Computed values of density and lattice parameter a for crystals of space group Pmm2 that contain selenium

The table lists the density and lattice parameter a of 9 crystals of space group Pmm2 that contain selenium, as calculated with PET-MAD-S 1.6+D3(BJ) in UPET.

| crystal | density (g/cm³) | a (Å) |
|---|---|---|
| Mo2SeS3 | 5.50 | 3.201 |
| WMo3Se8 | 7.37 | 3.302 |
| ZrHfTi2Se8 | 5.62 | 3.654 |
| ZnBeTeSe | 5.08 | 3.943 |
| ZrHfSe2O2 | 6.45 | 3.962 |
| Zn3HgTe2Se2 | 6.30 | 4.187 |
| ZnHgTeSe | 6.93 | 4.247 |
| Mg4Te2SeS | 3.40 | 4.297 |
| CdHgTeSe | 6.81 | 4.480 |

The largest lattice parameter a in the table is found for CdHgTeSe (4.480 Å), the smallest for Mo2SeS3 (3.201 Å). No clear relation between the density and the lattice parameter a is apparent in this table. When the 5 crystals that contain tellurium are taken separately, their mean lattice parameter a is 4.231 Å, against 3.530 Å for all others. Some of these crystals exist only on paper, and calculations of this kind do not show whether all of them can be made.